Minimum direct gaps of crystals that contain barium

For this table we took 6 crystals that contain barium and ran PBE+D3(BJ) calculations in CP2K to get their minimum direct gaps. We did not relax the structures in these runs. That had been done beforehand with r2SCAN. The mean atomic mass column came from the formulas, not from the calculations.

| crystal | mean atomic mass (u) | minimum direct gap (eV) |
|---|---|---|
| BaCdPF (P4/nmm) | 75 | 1.2 |
| Ba3SrH6Se12N2 (P-6) | 62 | 0.4 |
| BaH2 (Pnma) | 46 | 3.4 |
| BaH2 (rutile) | 46 | 1.9 |
| BaH2 (fluorite) | 46 | 2.1 |
| BaH2 (P6_3/mmc) | 46 | 2.7 |

Looking down the minimum direct gap column, BaH2 (Pnma) came out on top with 3.4 eV, while Ba3SrH6Se12N2 was at the other end with 0.4 eV. We saw mean atomic mass run against minimum direct gap in the main, so that a larger minimum direct gap usually went with a lower mean atomic mass. BaCdPF and Ba3SrH6Se12N2 were among the cases that broke the trend. With 1.2 eV, BaCdPF had a minimum direct gap that was larger than the 0.4 eV of Ba3SrH6Se12N2, and still its mean atomic mass of 75 u was higher than the 62 u of Ba3SrH6Se12N2.